### Densities of selected crystals that contain chlorine

The densities of 14 crystals that contain chlorine were determined by PET-MAD-S 1.6+D3(BJ) calculations in UPET 0.3.1 and are presented below. The mean atomic mass listed in the table is derived from the composition rather than from the calculations.

```
crystal      structure  mean atomic mass (u)  density (g/cm³)
AuCl          wurtzite                 116.2             8.98
Hg3Bi2S2Cl8       C2/m                  91.2             5.68
CsGeBr2Cl           Cm                  80.2             3.93
CdBrCl              Cm                  75.9             4.69
CdCl2         fluorite                  61.1             4.46
Li2Mo6P3Cl3         Pm                  56.3             4.96
Ti2Br3Cl5           P1                  51.3             3.18
VInN2Cl2            Cm                  44.1             3.87
K2CdCl2F2       P4/mmm                  42.8             2.83
ZrTiN2Cl2         Pmm2                  39.7             3.59
CaMg3Cl8          C2/m                  33.0             2.35
ClF3            Cmc2_1                  23.1             2.64
LiCl         rock salt                  21.2             2.16
HCl               I4mm                  18.2             1.64
```

In general, the density is higher where the mean atomic mass is higher, although the relation is not strict. One departure from the trend concerns CsGeBr2Cl and Li2Mo6P3Cl3: the mean atomic mass of CsGeBr2Cl is higher (80.2 u versus 56.3 u), yet its density (3.93 g/cm³) is lower than that of Li2Mo6P3Cl3 (4.96 g/cm³). Although the atoms of CsGeBr2Cl are heavier, it is the less dense of the two because they occupy more space, with a volume per atom of 33.85 Å³ compared with 18.87 Å³ for Li2Mo6P3Cl3. Among the crystals considered, AuCl has the highest density (8.98 g/cm³), while HCl has the lowest (1.64 g/cm³).